Listed here are 9 crystals of space group Pmm2 that contain vanadium with their lattice parameter a, bulk modulus and shear modulus, calculated with PET-OMAD-S in UPET. The column for mean atomic mass is derived from the formula alone.

```
crystal      mean atomic mass (u)  a (Å)  bulk modulus (GPa)  shear modulus (GPa)
Sr2VInS6                    53.34  4.356               48.71                19.03
TiVGe2                      61.02  2.908              143.35                57.02
TaVN2                       64.98  2.762              307.58               214.69
TiTa2VSi4                   71.63  2.937              172.84                60.27
Li4Hf2TaV                   77.08  2.831               62.11                23.75
TaNb2VAs2P2                 78.69  3.300              171.95                93.73
HfVSiGe                     82.54  3.704              135.61                43.52
Ta3VSi4                     88.27  3.175              183.95                67.23
VW3Si4                      89.35  3.013              204.36                90.31
```

TaVN2 has the highest shear modulus, at 214.69 GPa, and Sr2VInS6 the lowest, at 19.03 GPa. In general, a higher bulk modulus goes with a higher shear modulus, with some exceptions. The tendency does not hold for Ta3VSi4 and TaNb2VAs2P2. Although the bulk modulus of Ta3VSi4 is higher (183.95 GPa against 171.95 GPa), its shear modulus is lower (67.23 GPa against 93.73 GPa).